For 7 crystals with the wurtzite structure, the lattice parameter c, bulk modulus and maximum zone-centre phonon frequency without LO shift were calculated with PBE+D3, using GPAW, and are summarised in the table.

```
crystal  c (Å)  bulk modulus (GPa)  max. phonon at Γ, no LO shift (cm⁻¹)
ZnS      6.235                79.2                                 341.5
InAs     7.103                53.0                                 208.8
ZnTe     7.077                48.9                                 181.0
GaAs     6.657                66.5                                 263.9
InSb     7.604                42.2                                 173.1
AlAs     6.617                70.9                                 357.6
InN      5.750               128.9                                 558.1
```

Of the crystals listed, InN has the highest maximum zone-centre phonon frequency without LO shift, at 558.1 cm⁻¹, and InSb the lowest, at 173.1 cm⁻¹. On the whole, the maximum zone-centre phonon frequency without LO shift is higher where the bulk modulus is higher, although the tendency is not strict. One departure from this is found for ZnS compared with AlAs. The bulk modulus is higher for ZnS (79.2 GPa against 70.9 GPa), but the maximum zone-centre phonon frequency without LO shift is lower (341.5 cm⁻¹ against 357.6 cm⁻¹). The series AlAs 357.6 cm⁻¹, GaAs 263.9 cm⁻¹, InAs 208.8 cm⁻¹, in which one element is exchanged down its group, shows the maximum zone-centre phonon frequency without LO shift falling at each step.